Mean nearest-neighbour distance and density of crystals of space group Pmm2

Below are mean nearest-neighbour distance and density for 17 crystals of space group Pmm2. These are calculated values, obtained with WC in SIESTA.

| crystal | mean nearest-neighbour distance (Å) | density (g/cm³) |
|---|---|---|
| Cd4TeS3 | 2.5665 | 5.17 |
| Ag3Au3Sn2 | 2.8685 | 12.89 |
| TiNbGe2 | 2.7265 | 7.26 |
| BaSnTeS | 2.9144 | 5.20 |
| Ga2In2AsP3 | 2.4436 | 4.70 |
| Ni4Si3Ge | 2.3425 | 6.89 |
| TiNbV2Si4 | 2.5603 | 5.22 |
| ZnAg6Si | 2.7487 | 9.45 |
| AlInAsP | 2.4594 | 4.23 |
| AlIn7As8 | 2.6052 | 5.30 |
| Ca2Zn2SO3 | 2.2081 | 4.40 |
| TiWGe2 | 2.6612 | 10.05 |
| NbCrW2C4 | 2.1405 | 11.47 |
| ZrHf2VO8 | 2.0293 | 8.23 |
| GaInSbP | 2.5385 | 5.11 |
| ZrHf2SiO8 | 1.9863 | 7.94 |
| Mn2Co2Ni3Pd | 2.4622 | 9.31 |

For Ag3Au3Sn2 the density is 12.89 g/cm³, the highest value here. For AlInAsP it is 4.23 g/cm³, the lowest value. The density does not follow the mean nearest-neighbour distance in any clear way in these data.